Calculated band gaps for crystals of space group P-42_1m

Here we look at 9 crystals of space group P-42_1m. The table shows their band gaps. We calculated these values with PBE, using GPAW. Keep in mind how the structures were prepared. They were relaxed earlier with PBEsol. Note the mean atomic mass in the table. It depends only on the formula and is not a calculation result.

```json
[
  {"crystal": "YAgTe2", "mean atomic mass (u)": 113, "band gap (eV)": 0.91},
  {"crystal": "HfAg4Se2S2", "mean atomic mass (u)": 92, "band gap (eV)": 1.02},
  {"crystal": "TiAg4Se2S2", "mean atomic mass (u)": 78, "band gap (eV)": 1.17},
  {"crystal": "IrWO4", "mean atomic mass (u)": 73, "band gap (eV)": 0.00},
  {"crystal": "WO3", "mean atomic mass (u)": 58, "band gap (eV)": 1.18},
  {"crystal": "WMoO4", "mean atomic mass (u)": 57, "band gap (eV)": 0.00},
  {"crystal": "SnSiO4", "mean atomic mass (u)": 35, "band gap (eV)": 1.79},
  {"crystal": "Y2Si3N4O3", "mean atomic mass (u)": 31, "band gap (eV)": 2.88},
  {"crystal": "SiGeO4", "mean atomic mass (u)": 27, "band gap (eV)": 2.77}
]
```

- Now split the table into two groups. 3 crystals contain silicon. Their mean band gap is 2.48 eV. The remaining crystals have a mean band gap of 0.71 eV.
- Now compare the band gap with the mean atomic mass. Crystals with a larger band gap mostly have a lower mean atomic mass. This is a tendency, not a strict rule.
- Not every crystal follows this trend. Compare TiAg4Se2S2 with WMoO4. TiAg4Se2S2 has the larger band gap of the two, 1.17 eV against 0.00 eV. Yet its mean atomic mass is higher, 78 u against 57 u.

Keep one limit in mind. These calculations do not show whether all of these crystals can be made. Some are known only on paper.